The table lists the band gaps of 9 crystals of three elements, calculated with HSE06@PBE in GPAW. The structures used here had been relaxed with r2SCAN+D3(BJ) in a previous step. The mean atomic mass is derived from the composition and does not depend on the calculations.

```
crystal	mean atomic mass (u)	band gap (eV)
BPS4 (I222)	28.3	3.10
Al2SeS (P-6m2)	41.2	2.03
ZrSnS4 (P-3m1)	56.4	1.90
Al2TeSe (R3m)	65.1	1.54
Ga2TeS (R3m)	74.8	1.13
In4SeS3 (P-6m2)	79.3	1.41
In2SeS (P3m1)	85.2	1.26
WSeS (P3m1)	98.3	0.91
HgPbTe2 (R3m)	165.7	0.89
```

Of the crystals listed, BPS4 has the largest band gap (3.10 eV) and HgPbTe2 the smallest (0.89 eV). The band gap and the mean atomic mass tend to run in opposite directions: a larger band gap usually comes with a lower mean atomic mass. In4SeS3 and Ga2TeS run against this tendency. The band gap is 1.41 eV for In4SeS3 and 1.13 eV for Ga2TeS, but the mean atomic mass of In4SeS3, 79.3 u, is higher than that of Ga2TeS, 74.8 u.